Lattice parameter c, elastic constant C11, Poisson's ratio and density of states near the Fermi level of crystals of the WC type

VASP calculations with r2SCAN give the lattice parameter c, elastic constant C11, Poisson's ratio and density of states near the Fermi level of the 9 crystals of the WC type listed here.

```
crystal  c (Å)  C11 (GPa)  Poisson's ratio  DOS within 0.2 eV of the Fermi level (states/eV per atom)
CdAu      4.53       86.0           0.4005                                                      0.292
CdAg      4.72       99.4           0.3703                                                      0.297
ZrSe      3.63      187.6           0.2426                                                      0.091
TiSe      3.38      194.3           0.2152                                                      0.198
HfSe      3.60      208.5           0.2479                                                      0.075
TiN       2.71      524.5           0.2321                                                      0.445
MoC       2.82      645.4           0.2173                                                      0.197
VN        2.64      668.0           0.1909                                                      0.122
WN        2.88      697.4           0.3039                                                      0.485
```

Crystals with a larger lattice parameter c mostly have a higher Poisson's ratio as well. Compared with WN, ZrSe has a larger lattice parameter c, 3.63 Å against 2.88 Å, but a lower Poisson's ratio, 0.2426 against 0.3039. Along TiSe 0.2152, ZrSe 0.2426, HfSe 0.2479, each step down the group increases the Poisson's ratio.